The data cover 14 crystals with the cubic perovskite structure. Their band gaps were computed in FLEUR at the PW91 level. Before these calculations, all structures were relaxed with PBE. The mean atomic mass is not a result of the calculations. It follows from the formula.

\begin{tabular}{lrr}
\hline
crystal & band gap (eV) & mean atomic mass (u) \\
\hline
MgInH3 & 0.000 & 28 \\
YAlO3 & 2.865 & 33 \\
TiGeO3 & 1.998 & 34 \\
CaNbO3 & 0.000 & 36 \\
AlInO3 & 0.000 & 38 \\
LaFeO3 & 0.000 & 49 \\
KTaO3 & 2.155 & 54 \\
BaMoO3 & 0.000 & 56 \\
BaRuO3 & 0.000 & 57 \\
LaLuO3 & 1.537 & 72 \\
CsPbF3 & 2.967 & 79 \\
CsPbCl3 & 2.201 & 89 \\
CsPbBr3 & 1.783 & 116 \\
CsPbI3 & 1.491 & 144 \\
\hline
\end{tabular}

The mean atomic mass and the band gap show no clear relation in this table.